Calculations with PBEsol in GPAW 26.7.0 gave the defect formation energy and maximum gap near the Fermi level of 10 point defects in crystals that contain silicon, which are collected in this table.

```
crystal,crystal structure,defect,defect formation energy (eV),max. gap near the Fermi level (eV)
SiO2,P4_12_12,"O interstitial, cell of 25 atoms",1.77,4.5
BaSi6N8O,Imm2,"Si vacancy (next to 4 N), cell of 31 atoms",11.70,3.4
In2SiGeO7,Cm,"H interstitial, cell of 34 atoms",0.60,2.4
SnSiO4,P2,"O vacancy (site 1 of 6), cell of 35 atoms",3.88,2.3
Mg2SiSnN4,I-4,"Si-on-Sn antisite, cell of 32 atoms",-2.80,2.3
SiC,P6_3mc,"C-on-Si antisite (site 2 of 3), cell of 48 atoms",3.18,1.7
TiSiO4,Cmmm,"O vacancy (next to 1 Si and 2 Ti), cell of 23 atoms",4.92,1.6
SiGeSn2O8,C2,"Ge interstitial, cell of 25 atoms",0.80,1.5
Si5GeC6,P3m1,"C-on-Ge antisite, cell of 48 atoms",2.13,1.3
SiGe,Cm,"Si interstitial, cell of 37 atoms",3.24,0.2
```

The maximum gap near the Fermi level and the defect formation energy appeared unrelated across the table. Averaged over the 3 crystals that contain tin, the defect formation energy was 0.63 eV. For the rest it was 3.93 eV.